For each of the 11 films with (010) faces below, the minimum direct gap, surface energy and ionisation energy were calculated with PBEsol, using GPAW.

| crystal | crystal structure | film | minimum direct gap (eV) | surface energy (J/m²) | ionisation energy (eV) |
|---|---|---|---|---|---|
| YIn2N3(010) | Immm | 7.2 Å | 0.412 | 0.94 | 4.14 |
| Bi3SbTe4Se2(010) | Cm | 8.6 Å | 0.597 | 0.41 | 4.75 |
| Ti2N2O(010) | Cmc2_1 | 6.0 Å | 2.206 | 1.42 | 4.81 |
| AlIn5As6(010) | Cm | 12.7 Å | 0.742 | 0.56 | 4.95 |
| InCdAgSe3(010) | Cm | 4.3 Å | 1.362 | 0.28 | 5.40 |
| Si2GeN4(010) | P2_1/m | 4.5 Å | 0.803 | 2.72 | 5.95 |
| MgZn2O3(010) | Imm2 | 19.4 Å | 1.530 | 1.08 | 6.21 |
| Y2Si2O7(010) | P2_1/c | 5.4 Å | 3.782 | 1.14 | 6.29 |
| LiGaS2(010) | Pna2_1 | 7.9 Å | 2.900 | 0.53 | 6.38 |
| AlInO3(010) | Cc | 12.1 Å | 2.165 | 1.30 | 6.61 |
| HfSnO4(010) | P2_1/c | 9.6 Å | 2.464 | 1.39 | 7.88 |

In terms of minimum direct gap, Y2Si2O7(010) comes top with 3.782 eV and YIn2N3(010) bottom with 0.412 eV. The minimum direct gap and the ionisation energy tend to go up and down together across the table.

The tendency does not hold for Si2GeN4(010) and Ti2N2O(010). Although Si2GeN4(010) has a higher ionisation energy (5.95 eV, against 4.81 eV for Ti2N2O(010)), its minimum direct gap of 0.803 eV is smaller than the 2.206 eV of Ti2N2O(010). Although the ionisation energy is nearly equal for MgZn2O3(010) and Y2Si2O7(010) (6.21 eV against 6.29 eV), their minimum direct gap differs markedly: 1.530 eV against 3.782 eV.